## Data on band gaps for crystals of space group C2

Calculations with PBE in CP2K supplied the band gaps shown here for 11 crystals of space group C2. Before the calculations, each structure was relaxed with PBEsol. Unlike the other columns, the mean atomic mass comes directly from the formula, not from calculation.

| crystal | band gap (eV) | mean atomic mass (u) |
|---|---|---|
| TiSi2O6 | 4.289 | 22.2 |
| Li4YTaO6 | 4.094 | 32.8 |
| Pb3As2O8 | 3.270 | 69.2 |
| Si3Ge3N8 | 3.047 | 29.6 |
| Zn5Se2S3 | 1.795 | 58.1 |
| Zn5Te2S3 | 1.553 | 67.8 |
| Ta3NbP4 | 0.000 | 95.0 |
| Nb4P4SeS3 | 0.000 | 55.9 |
| CrSiPb | 0.000 | 95.8 |
| Tl2CuAgSn4P8 | 0.000 | 81.4 |
| TiTaSi2Ge2 | 0.000 | 71.7 |

Crystals with a higher mean atomic mass mostly have a smaller band gap, though there are exceptions. For Pb3As2O8 (mean atomic mass 69.2 u, band gap 3.270 eV) and Nb4P4SeS3 (mean atomic mass 55.9 u, band gap 0.000 eV), the tendency fails: the higher mean atomic mass belongs to Pb3As2O8, yet its band gap is larger. Mean band gap: 3.884 eV for the 3 crystals that contain oxygen, 0.799 eV for the others.

Whether every one of these crystals can be made is not shown by calculations like these, and some exist only on paper.